The following table gathers 7 crystals that contain zinc, together with their band gap and effective hole mass as calculated at the r2SCAN+SOC level in the unnamed plane-wave code. Before these calculations, all structures were relaxed with a different method, HSE06. Unlike the other columns, the mean atomic mass was not calculated but simply follows from the formula of each crystal.

\begin{tabular}{lrrrr}
\hline
crystal & structure & band gap (eV) & mean atomic mass (u) & hole mass (mₑ) \\
\hline
Zn4BeTe2Se3 & Imm2 & 1.535 & 76.3 & 0.276 \\
Mg2Zn2HgSe5 & I-4m2 & 1.293 & 77.5 & 0.385 \\
Mg2Zn3TeSe4 & R3m & 0.848 & 68.8 & 0.433 \\
ZnCd4Te4Se & I-4m2 & 0.844 & 110.4 & 0.175 \\
Sr2ZnBiP & P2\_1/m & 0.517 & 96.1 & 0.130 \\
Zn3Hg2Se5 & Imm2 & 0.511 & 99.2 & 0.136 \\
ZnInAsSe & R3m & 0.472 & 83.5 & 0.110 \\
\hline
\end{tabular}

If you plot the effective hole mass against the band gap, most points follow a rising trend, so a larger band gap usually means a larger effective hole mass. Contrary to this tendency, Zn4BeTe2Se3 has a larger band gap than Mg2Zn3TeSe4 (1.535 eV against 0.848 eV), while its effective hole mass is smaller (0.276 mₑ against 0.433 mₑ). In band gap, Mg2Zn3TeSe4 and ZnCd4Te4Se hardly differ (0.848 eV against 0.844 eV). In effective hole mass, however, they do: 0.433 mₑ for Mg2Zn3TeSe4, 0.175 mₑ for ZnCd4Te4Se. The 3 crystals that contain tellurium have a mean band gap of 1.076 eV, while the others average 0.698 eV.